### Computed maximum gap near the Fermi level and maximum atomic spin moment of point defects in crystals that contain nitrogen

Each row is one of 13 point defects in crystals that contain nitrogen, and the columns give the maximum gap near the Fermi level and maximum atomic spin moment. The numbers are calculated, using SCAN as implemented in VASP. Before any of this, the structures had already been relaxed with PBEsol.

| crystal | crystal structure | defect | max. gap near the Fermi level (eV) | max. spin moment of an atom (μB) |
|---|---|---|---|---|
| Ga5InN6 | R3 | Ga vacancy (site 2 of 3), cell of 23 atoms | 0.45 | 0.554 |
| Ge3Sn3N8 | Pm | Ge vacancy (site 2 of 3), cell of 27 atoms | 0.66 | 0.785 |
| Ca2ZnN2 | I4/mmm | N vacancy, cell of 24 atoms | 0.83 | 0.037 |
| Ge3N4 | P31c | Ge vacancy (site 1 of 2), cell of 27 atoms | 0.85 | 0.655 |
| Si3Ge2SnN8 | Pm | N vacancy (site 1 of 8), cell of 27 atoms | 0.92 | 0.232 |
| ScAl2GaN4 | Pm | N vacancy (next to 1 Al, 1 Ga and 2 Sc), cell of 31 atoms | 1.35 | 0.156 |
| Si2GeN4 | Cc | Bi-doped, cell of 28 atoms | 1.57 | 0.199 |
| Si3Ge3N8 | R3 | N vacancy (next to 3 Si), cell of 27 atoms | 1.78 | 0.106 |
| Al3NO3 | R-3m | N interstitial, cell of 29 atoms | 1.81 | 0.505 |
| AlN | wurtzite | Al interstitial, cell of 49 atoms | 2.22 | 0.040 |
| BN | – | Ge-doped, sheet, cell of 32 atoms | 2.65 | 0.359 |
| Al2GaN3 | Cmc2_1 | C-doped, cell of 36 atoms | 2.89 | 0.323 |
| Si3N4 | P6_3/m | N interstitial, cell of 29 atoms | 2.92 | 0.517 |

In this table there is no clear connection between the maximum gap near the Fermi level and the maximum atomic spin moment. Of all the crystals here, the N interstitial in Si3N4 has the largest maximum gap near the Fermi level, at 2.92 eV, and the Ga vacancy in Ga5InN6 has the smallest, at 0.45 eV.